# Volume per atom, elastic constant C11 and elastic constant C12 of crystals that contain bismuth

I ran SevenNet-0 calculations in SevenNet for 10 crystals that contain bismuth and collected their volume per atom, elastic constant C11 and elastic constant C12 in the table below.

| crystal | volume per atom (Å³) | C11 (GPa) | C12 (GPa) |
|---|---|---|---|
| Mn2NiCuBiSb (P-4m2) | 19.05 | 119.75 | 72.33 |
| YPtBi (P4_2/mmc) | 26.18 | 108.59 | 86.36 |
| NaFe4BiO8 (R3m) | 12.48 | 169.27 | 86.73 |
| Hg2BiI (P3m1) | 35.66 | 15.42 | 23.70 |
| InCo4Bi (P-6m2) | 14.65 | 101.02 | 204.64 |
| AuBi2 (fluorite) | 29.47 | 83.32 | 57.87 |
| Cr6GaBi (P-6m2) | 13.72 | 164.94 | 89.48 |
| La2RuBiO6 (R3) | 15.32 | 165.56 | 125.81 |
| NaYBi (I4/mmm) | 33.62 | 22.27 | 20.14 |
| Ti2AlBiO6 (R3) | 11.34 | 232.16 | 123.88 |

In general, a larger volume per atom goes with a lower elastic constant C11 in this set, with some exceptions. One exception is Mn2NiCuBiSb: its volume per atom is larger than that of InCo4Bi (19.05 Å³ against 14.65 Å³), yet its elastic constant C11 is higher (119.75 GPa against 101.02 GPa).

Averaged over the 3 crystals that contain oxygen, the volume per atom is 13.05 Å³, against 24.62 Å³ for the rest. Hg2BiI has the largest volume per atom in the table, at 35.66 Å³, and Ti2AlBiO6 the smallest volume per atom, at 11.34 Å³.

Calculations of this kind cannot tell me whether every crystal here can be made, and some are known only on paper.